# Computed effective hole mass and minimum direct gap for crystals of space group I-4m2

Calculations with PBEsol in SIESTA 5.4.2 gave the effective hole mass and minimum direct gap of 11 crystals of space group I-4m2, which are collected in the table below. Prior to these calculations, r2SCAN had been used to relax the crystal structures. The mean atomic mass given in the table was not a result of the calculations but followed from the chemical formula.

| crystal | hole mass (mₑ) | mean atomic mass (u) | minimum direct gap (eV) |
|---|---|---|---|
| Cd5TeSe2S2 | 0.2 | 91 | 0.51 |
| Mg5Te4S | 0.5 | 66 | 2.24 |
| Al5As3P2 | 0.3 | 42 | 1.44 |
| LuNbSiGeO8 | 5.2 | 41 | 3.01 |
| MgZn4O5 | 0.6 | 37 | 1.18 |
| YNbSiGeO8 | 2.8 | 34 | 2.95 |
| YNbSi2O8 | 2.4 | 30 | 2.68 |
| NbAlSiGeO8 | 2.1 | 29 | 3.59 |
| B3AsP2 | 0.3 | 28 | 1.03 |
| ScNbSi2O8 | 2.2 | 27 | 2.98 |
| NbAlSi2O8 | 1.7 | 25 | 3.41 |

The minimum direct gap ranged from 0.51 eV for Cd5TeSe2S2 to 3.59 eV for NbAlSiGeO8. Crystals with a larger minimum direct gap tended to have a larger effective hole mass as well.

Compared with YNbSiGeO8, NbAlSiGeO8 had a larger minimum direct gap, 3.59 eV against 2.95 eV, and yet a smaller effective hole mass, 2.1 mₑ against 2.8 mₑ, contrary to the tendency. With almost the same minimum direct gap (3.01 eV against 2.98 eV), LuNbSiGeO8 and ScNbSi2O8 still differed markedly in effective hole mass (5.2 mₑ against 2.2 mₑ). Splitting the table gave a mean minimum direct gap of 3.10 eV for the 6 crystals that contain niobium and of 1.28 eV for the others.